# Calculated maximum zone-centre phonon frequency without LO shift and mean nearest-neighbour distance for crystals that contain mercury

Listed below are 7 crystals that contain mercury together with their maximum zone-centre phonon frequency without LO shift and mean nearest-neighbour distance, each obtained from an HSE06 calculation in the unnamed plane-wave code.

```
crystal	structure	max. phonon at Γ, no LO shift (cm⁻¹)	mean nearest-neighbour distance (Å)
HgO2	Pa-3	922.0	1.7604
Cd3HgO4	Pm-3m	378.8	2.3725
AlCu5Hg2	I4/mmm	277.6	2.5995
MgCd2HgSe4	I-42m	278.0	2.6122
HgTe	P3_221	182.8	2.6949
Mg3HgTe4	P-43m	266.2	2.8031
AlHg2	I4/mmm	167.2	3.0028
```

Taken as a whole, the table suggests that a smaller mean nearest-neighbour distance usually accompanies a higher maximum zone-centre phonon frequency without LO shift. One departure from the trend involves MgCd2HgSe4 and AlCu5Hg2. The maximum zone-centre phonon frequency without LO shift is 278.0 cm⁻¹ for MgCd2HgSe4 and 277.6 cm⁻¹ for AlCu5Hg2, whereas the mean nearest-neighbour distance is 2.6122 Å and 2.5995 Å respectively, so the mean nearest-neighbour distance of MgCd2HgSe4 is larger despite its higher maximum zone-centre phonon frequency without LO shift.